# Volume per atom and Young's modulus of crystals that contain oxygen

For each of 11 crystals that contain oxygen, we calculated the volume per atom and Young's modulus with r2SCAN+SOC, using the unnamed plane-wave code.

| crystal | volume per atom (Å³) | Young's modulus (GPa) |
|---|---|---|
| WO3 (ReO3 type) | 13.663 | 351 |
| TcO3 (ReO3 type) | 13.002 | 321 |
| MoO3 (ReO3 type) | 13.604 | 313 |
| SiO2 (P4_12_12) | 14.340 | 65 |
| SrTaNO2 (C2/m) | 13.178 | 278 |
| SrTaNO2 (Pmc2_1) | 13.224 | 243 |
| SrBiIO2 (Cmcm) | 23.335 | 57 |
| TiSiO4 (C2) | 17.499 | 35 |
| SrBiBrO2 (Cmcm) | 21.248 | 57 |
| GeO2 (P4_12_12) | 14.719 | 55 |
| ReO3 (ReO3 type) | 13.148 | 352 |

There is a general trend for the Young's modulus to fall as the volume per atom rises, although it does not hold for every crystal. The trend has exceptions. WO3 has a larger volume per atom than SrTaNO2 (C2/m) (13.663 Å³ against 13.178 Å³), yet its Young's modulus, 351 GPa, is higher than that of SrTaNO2 (C2/m), 278 GPa. TiSiO4 and ReO3 mark the lower and upper limits of the Young's modulus, with 35 GPa and 352 GPa respectively.